Densities of states near the Fermi level of crystals that contain carbon

FLEUR calculations with PBEsol gave the densities of states near the Fermi level of the 21 crystals that contain carbon in the table. Before the property calculations, each structure was relaxed with r2SCAN. The mean atomic mass is not a calculated result but follows from the formula.

```json
[
  {"crystal": "Ca2LaPC", "structure": "P4mm", "DOS within 0.2 eV of the Fermi level (states/eV per atom)": 0.09, "mean atomic mass (u)": 52},
  {"crystal": "SiC", "structure": "NiAs type", "DOS within 0.2 eV of the Fermi level (states/eV per atom)": 0.11, "mean atomic mass (u)": 20},
  {"crystal": "ZrHf2C3", "structure": "P-3m1", "DOS within 0.2 eV of the Fermi level (states/eV per atom)": 0.15, "mean atomic mass (u)": 81},
  {"crystal": "Hf2GaC", "structure": "R-3m", "DOS within 0.2 eV of the Fermi level (states/eV per atom)": 0.28, "mean atomic mass (u)": 110},
  {"crystal": "Hf2TiCN2", "structure": "Imm2", "DOS within 0.2 eV of the Fermi level (states/eV per atom)": 0.32, "mean atomic mass (u)": 74},
  {"crystal": "HfTa3C4", "structure": "Pmmm", "DOS within 0.2 eV of the Fermi level (states/eV per atom)": 0.32, "mean atomic mass (u)": 96},
  {"crystal": "TiNbC2", "structure": "P4/mmm", "DOS within 0.2 eV of the Fermi level (states/eV per atom)": 0.33, "mean atomic mass (u)": 41},
  {"crystal": "Ta4NbC5", "structure": "R-3m", "DOS within 0.2 eV of the Fermi level (states/eV per atom)": 0.35, "mean atomic mass (u)": 88},
  {"crystal": "Hf2Ti2CN3", "structure": "Cm", "DOS within 0.2 eV of the Fermi level (states/eV per atom)": 0.36, "mean atomic mass (u)": 63},
  {"crystal": "Ta3W2C5", "structure": "C2/m", "DOS within 0.2 eV of the Fermi level (states/eV per atom)": 0.36, "mean atomic mass (u)": 97},
  {"crystal": "HfTaVC3", "structure": "Imm2", "DOS within 0.2 eV of the Fermi level (states/eV per atom)": 0.40, "mean atomic mass (u)": 74},
  {"crystal": "TiVC2", "structure": "R-3m", "DOS within 0.2 eV of the Fermi level (states/eV per atom)": 0.41, "mean atomic mass (u)": 31},
  {"crystal": "Ti4Al2CN", "structure": "P-3m1", "DOS within 0.2 eV of the Fermi level (states/eV per atom)": 0.45, "mean atomic mass (u)": 34},
  {"crystal": "TiTa2Cr2C5", "structure": "I4/mmm", "DOS within 0.2 eV of the Fermi level (states/eV per atom)": 0.50, "mean atomic mass (u)": 57},
  {"crystal": "VWC2", "structure": "P-6m2", "DOS within 0.2 eV of the Fermi level (states/eV per atom)": 0.51, "mean atomic mass (u)": 65},
  {"crystal": "Zr5C2N3", "structure": "P-6m2", "DOS within 0.2 eV of the Fermi level (states/eV per atom)": 0.52, "mean atomic mass (u)": 52},
  {"crystal": "HfTiC", "structure": "R3m", "DOS within 0.2 eV of the Fermi level (states/eV per atom)": 0.60, "mean atomic mass (u)": 79},
  {"crystal": "Ta2NbC3", "structure": "P-62m", "DOS within 0.2 eV of the Fermi level (states/eV per atom)": 0.63, "mean atomic mass (u)": 82},
  {"crystal": "NbMoC2", "structure": "Pmm2", "DOS within 0.2 eV of the Fermi level (states/eV per atom)": 0.64, "mean atomic mass (u)": 53},
  {"crystal": "Sc2GaC", "structure": "P6_3/mmc", "DOS within 0.2 eV of the Fermi level (states/eV per atom)": 0.68, "mean atomic mass (u)": 43},
  {"crystal": "Cr2Mo2C3", "structure": "C2/m", "DOS within 0.2 eV of the Fermi level (states/eV per atom)": 0.68, "mean atomic mass (u)": 47}
]
```

Close in mean atomic mass (81 u, 82 u), ZrHf2C3 and Ta2NbC3 are clearly apart in density of states near the Fermi level (0.15 states/eV per atom, 0.63 states/eV per atom). The table shows no clear relation between mean atomic mass and density of states near the Fermi level. Whether each of these crystals can actually be made is not settled by such calculations, and some are purely hypothetical.